Computed minimum direct gap and effective hole mass in crystals of four elements

For this exercise I calculated the minimum direct gap and effective hole mass of 9 crystals of four elements with mBJ, running VASP, and collected the results in the table below. For the structures themselves I relied on a prior relaxation with HSE06. The mean atomic mass column is taken from the formula, not from the calculations.

| crystal | minimum direct gap (eV) | hole mass (mₑ) | mean atomic mass (u) |
|---|---|---|---|
| LiAl2AgSe4 (I-4) | 3.185 | 1.79 | 60.6 |
| LuScNb2O8 (I-4m2) | 4.493 | 1.84 | 44.5 |
| MgNbVO6 (Cm) | 3.191 | 2.63 | 29.3 |
| HfGeN2O (Cc) | 5.165 | 3.46 | 59.0 |
| LiAl2AgTe4 (I-4) | 2.642 | 0.60 | 84.9 |
| Cd2Si2AsP3 (C2) | 1.990 | 0.35 | 56.1 |
| Be2Cd3Se4S (I-4m2) | 2.158 | 0.51 | 70.3 |
| Sc2AlInN4 (P4mm) | 1.369 | 0.66 | 36.0 |
| CdCu2SiTe4 (I-42m) | 0.979 | 0.32 | 97.2 |

Of all entries, HfGeN2O has the largest minimum direct gap, at 5.165 eV, and CdCu2SiTe4 the smallest, at 0.979 eV. On the whole, effective hole mass rises with minimum direct gap in this table, though not in every case. There are exceptions, such as Be2Cd3Se4S and Sc2AlInN4: Be2Cd3Se4S has the larger minimum direct gap (2.158 eV against 1.369 eV), yet its effective hole mass is smaller (0.51 mₑ against 0.66 mₑ). The 3 crystals that contain oxygen have a mean minimum direct gap of 4.283 eV. For the others the mean is 2.054 eV.